Using GPAW, the density of states near the Fermi level, mean nearest-neighbour distance and surface energy were calculated at the PBE level for 7 films with (100) faces, and the values are summarised in the following table.

| crystal | crystal structure | film | DOS within 0.2 eV of the Fermi level (states/eV per atom) | mean nearest-neighbour distance (Å) | surface energy (J/m²) |
|---|---|---|---|---|---|
| HfAl3(100) | I4/mmm | 10.0 Å | 0.41 | 2.8320 | 1.673 |
| Al2NiPt(100) | Pmn2_1 | 6.2 Å | 0.46 | 2.4758 | 1.591 |
| YCoCuP2(100) | I-4m2 | 7.7 Å | 0.57 | 2.3592 | 1.392 |
| Ga5Mo2(100) | P4/mbm | 13.7 Å | 0.57 | 2.6516 | 1.436 |
| TiSi2(100) | Fddd | 6.0 Å | 0.70 | 2.4954 | 2.093 |
| FeCo(100) | C2/m | 8.5 Å | 0.90 | 2.3992 | 2.511 |
| CsO2(100) | I4/mmm | 6.7 Å | 2.32 | 1.8959 | 0.198 |

Of the crystals considered, HfAl3(100) has the largest mean nearest-neighbour distance, at 2.8320 Å, whereas CsO2(100), at 1.8959 Å, has the smallest. Broadly speaking, the mean nearest-neighbour distance and the density of states near the Fermi level move in opposite directions: where the former is larger, the latter is usually lower. The comparison of Ga5Mo2(100) with Al2NiPt(100) runs counter to this trend. Although Ga5Mo2(100) has the larger mean nearest-neighbour distance of the two (2.6516 Å against 2.4758 Å), its density of states near the Fermi level is higher (0.57 states/eV per atom against 0.46 states/eV per atom).